**On the maximum shift of a host atom, defect formation energy and density of states near the Fermi level of hydrogen interstitials**

Calculations with PBE in VASP gave the maximum shift of a host atom, defect formation energy and density of states near the Fermi level of 12 hydrogen interstitials, which are collected in the table below.

| crystal | crystal structure | defect | max. shift of a host atom (Å) | defect formation energy (eV) | DOS within 0.4 eV of the Fermi level (states/eV per atom) |
|---|---|---|---|---|---|
| WSi2 | I4/mmm | H interstitial, +1% biaxial strain in the (001) plane, cell of 28 atoms | 0.2 | 1.502 | 0.2 |
| Hf5CN4 | I4/m | H interstitial, cell of 31 atoms | 0.1 | 1.530 | 0.3 |
| NbC | zinc blende | H interstitial, cell of 33 atoms | 0.1 | −0.043 | 0.5 |
| Al3NiAg2 | P4/mmm | H interstitial, cell of 25 atoms | 0.1 | 1.037 | 0.3 |
| CoSi2 | fluorite | H interstitial, cell of 25 atoms | 0.1 | 0.869 | 0.3 |
| HfTiC2 | R-3m | H interstitial, cell of 29 atoms | 0.1 | 0.648 | 0.2 |
| MgRuN2 | R3m | H interstitial, cell of 29 atoms | 0.2 | −0.457 | 0.5 |
| InMo6As | Pm-3 | H interstitial, cell of 33 atoms | 0.1 | 0.650 | 0.5 |
| MoN | P6_3mc | H interstitial, cell of 33 atoms | 0.1 | 2.110 | 0.4 |
| Al3As3N8 | Pm | H interstitial, cell of 29 atoms | 0.2 | −0.958 | 0.1 |
| Ni | fcc | H interstitial, cell of 28 atoms | 0.0 | 0.098 | 1.5 |
| Pd2Si | P-62m | H interstitial, cell of 28 atoms | 0.2 | 0.735 | 0.2 |

Knowing the defect formation energy of a crystal in this table gave little indication of its maximum shift of a host atom. All defects were treated as neutral, and their energies referred to atoms exchanged with the pure elements.